Density and volume per atom of crystals of three elements

The table lists the density and volume per atom of 15 crystals of three elements, calculated with PET-OMAD-S in UPET. The mean atomic mass does not come from the calculations. It follows from the formula.

| crystal | structure | density (g/cm³) | volume per atom (Å³) | mean atomic mass (u) |
|---|---|---|---|---|
| TaVN2 | P31m | 10.6 | 10.213 | 64.98 |
| MgHg2O3 | P3m1 | 8.6 | 15.176 | 78.91 |
| InBBi2 | R3m | 8.5 | 26.460 | 135.90 |
| ZrHfSe4 | P-4m2 | 7.0 | 23.206 | 97.60 |
| In2AuSb3 | Imm2 | 6.8 | 32.335 | 131.98 |
| Ga2SbN | P3m1 | 6.4 | 17.837 | 68.80 |
| Ti2WSi6 | C222 | 6.1 | 13.569 | 49.79 |
| TiMoN2 | R3m | 6.1 | 11.731 | 42.96 |
| GaAlN2 | Pmc2_1 | 4.7 | 10.927 | 31.18 |
| Zn3CdS4 | P3m1 | 4.4 | 20.524 | 54.60 |
| Al3InAs4 | P-4m2 | 4.3 | 24.129 | 61.93 |
| YTaO4 | Pmma | 4.2 | 21.955 | 55.64 |
| Mg6Se5S | P-62m | 4.0 | 19.845 | 47.73 |
| Al2Ga3P5 | Imm2 | 3.4 | 20.256 | 41.80 |
| TiOF2 | P4/mmm | 3.0 | 13.918 | 25.47 |

The density ranges from 3.0 g/cm³ for TiOF2 to 10.6 g/cm³ for TaVN2. The table shows a tendency for the density to increase with the mean atomic mass. In2AuSb3 breaks the pattern relative to TaVN2. Its mean atomic mass is higher (131.98 u against 64.98 u), and still its density is lower (6.8 g/cm³ against 10.6 g/cm³). The volume per atom explains the result. For In2AuSb3 it is 32.335 Å³, for TaVN2 only 10.213 Å³. This difference more than makes up for the heavier atoms of In2AuSb3, so In2AuSb3 has the lower density. Crystals that contain aluminium (3 of them) reach a mean density of 4.1 g/cm³, against 6.3 g/cm³ for the rest.